### Table of shear modulus and mean nearest-neighbour distance for crystals that contain lithium

The following table summarises shear modulus and mean nearest-neighbour distance for 9 crystals that contain lithium. The values were computed in the unnamed code at the PBEsol level.

| crystal | shear modulus (GPa) | mean nearest-neighbour distance (Å) |
|---|---|---|
| Li2WSiO6 (P4/m) | 138 | 1.9084 |
| LiAg (CsCl type) | 15 | 2.6938 |
| LiMg4B3N6 (Im-3m) | 54 | 1.6660 |
| LiIn2TlC2 (P-6m2) | 16 | 2.2140 |
| LiRhO2 (R-3m) | 51 | 2.0789 |
| LiFe3 (Cu3Au type) | 60 | 2.4651 |
| NaLi3I4 (Pm-3m) | 13 | 3.0261 |
| Li3Bi (Fm-3m) | 23 | 2.8803 |
| Li4AgBr2Cl3 (Immm) | 17 | 2.5954 |

For NaLi3I4, a mean nearest-neighbour distance of 3.0261 Å is obtained, the largest in the table. The smallest, 1.6660 Å, is obtained for LiMg4B3N6. Crystals with a higher shear modulus tend to have a smaller mean nearest-neighbour distance, though not without exceptions. One departure from this is found for LiFe3 compared with LiRhO2. The shear modulus is higher for LiFe3 (60 GPa against 51 GPa), but the mean nearest-neighbour distance is larger (2.4651 Å against 2.0789 Å).